This table lists the band gaps of 7 crystals of space group C2. The values were calculated with PBEsol in CP2K. Before these calculations, all structures were relaxed with LDA. The mean atomic mass is not a calculated result. It follows directly from the chemical formula. Some of these crystals exist only on paper. Calculations like ours cannot show whether all of them can be made.

```
crystal,band gap (eV),mean atomic mass (u)
LaScTa2O8,3.7,56
BaSr2Zn3O6,2.3,50
Al2Cu2Se3S,1.1,56
Ga2Cu2Se3S,0.3,67
Tl2Cu2Se3S,0.0,101
TaNb2CN2,0.0,68
In2Cu2Se3S,0.0,78
```

The columns for mean atomic mass and band gap show a trend. The band gap mostly decreases as the mean atomic mass increases. The trend does not hold for LaScTa2O8 and BaSr2Zn3O6. LaScTa2O8 has a mean atomic mass of 56 u, while BaSr2Zn3O6 has 50 u. However, LaScTa2O8 has a band gap of 3.7 eV, which is larger than the 2.3 eV of BaSr2Zn3O6.